The table lists 10 films with (10-11) faces with their ionisation energy and surface energy. All values were calculated with PBE in VASP.

```json
[
  {"crystal": "CaZn2As2(10-11)", "crystal structure": "P-3m1", "film": "6.4 Å", "ionisation energy (eV)": 4.7, "surface energy (J/m²)": 0.682},
  {"crystal": "Rb2O(10-11)", "crystal structure": "R-3m", "film": "10.9 Å", "ionisation energy (eV)": 1.8, "surface energy (J/m²)": 0.162},
  {"crystal": "Lu2O3(10-11)", "crystal structure": "P-3m1", "film": "10.9 Å", "ionisation energy (eV)": 2.1, "surface energy (J/m²)": 1.915},
  {"crystal": "In2S3(10-11)", "crystal structure": "R-3c", "film": "8.2 Å", "ionisation energy (eV)": 6.7, "surface energy (J/m²)": 0.058},
  {"crystal": "GeBi2Te2S2(10-11)", "crystal structure": "R-3m", "film": "10.6 Å", "ionisation energy (eV)": 4.7, "surface energy (J/m²)": 0.057},
  {"crystal": "In2O3(10-11)", "crystal structure": "R-3c", "film": "6.9 Å", "ionisation energy (eV)": 7.8, "surface energy (J/m²)": 0.812},
  {"crystal": "Al2O3(10-11)", "crystal structure": "R-3c", "film": "4.0 Å", "ionisation energy (eV)": 7.1, "surface energy (J/m²)": 1.893},
  {"crystal": "BaMg2Sb2(10-11)", "crystal structure": "P-3m1", "film": "14.9 Å", "ionisation energy (eV)": 4.6, "surface energy (J/m²)": 0.633},
  {"crystal": "Al4C3(10-11)", "crystal structure": "R-3m", "film": "14.4 Å", "ionisation energy (eV)": 4.3, "surface energy (J/m²)": 1.456},
  {"crystal": "Li2HfN2(10-11)", "crystal structure": "P-3m1", "film": "10.0 Å", "ionisation energy (eV)": 3.4, "surface energy (J/m²)": 2.206}
]
```

The ionisation energy varies without a clear pattern when the crystals are compared by surface energy.